Calculations with rSCAN, run in GPAW, provide the minimum direct gaps of the 11 crystals of space group F-43m listed below. The underlying structures are those obtained from an earlier relaxation with r2SCAN. Unlike the other columns, the mean atomic mass is determined by the formula alone and was not calculated.

```json
[
  {"crystal": "CsClO4", "mean atomic mass (u)": 38.73, "minimum direct gap (eV)": 6.339},
  {"crystal": "NaYCo4O8", "mean atomic mass (u)": 33.97, "minimum direct gap (eV)": 1.790},
  {"crystal": "SrCaZrHfO6", "mean atomic mass (u)": 49.34, "minimum direct gap (eV)": 4.060},
  {"crystal": "TlClO4", "mean atomic mass (u)": 50.64, "minimum direct gap (eV)": 5.261},
  {"crystal": "MgIn4CdSe8", "mean atomic mass (u)": 87.70, "minimum direct gap (eV)": 1.070},
  {"crystal": "NaHfTiBiO6", "mean atomic mass (u)": 55.43, "minimum direct gap (eV)": 1.776},
  {"crystal": "MgIn4CdTe8", "mean atomic mass (u)": 115.49, "minimum direct gap (eV)": 0.503},
  {"crystal": "CaZrHfPbO6", "mean atomic mass (u)": 61.30, "minimum direct gap (eV)": 3.702},
  {"crystal": "NaClO4", "mean atomic mass (u)": 20.41, "minimum direct gap (eV)": 5.301},
  {"crystal": "TiMnAlPt", "mean atomic mass (u)": 81.22, "minimum direct gap (eV)": 0.616},
  {"crystal": "NaLiSiH6", "mean atomic mass (u)": 7.12, "minimum direct gap (eV)": 2.463}
]
```

As a rule, those crystals whose mean atomic mass is higher have a minimum direct gap that is smaller. An exception is CsClO4 compared with NaLiSiH6. Its mean atomic mass is higher: 38.73 u versus 7.12 u. Its minimum direct gap is larger: 6.339 eV versus 2.463 eV. Among the crystals in the table, CsClO4 has the largest minimum direct gap, at 6.339 eV, while MgIn4CdTe8 has the smallest, at 0.503 eV.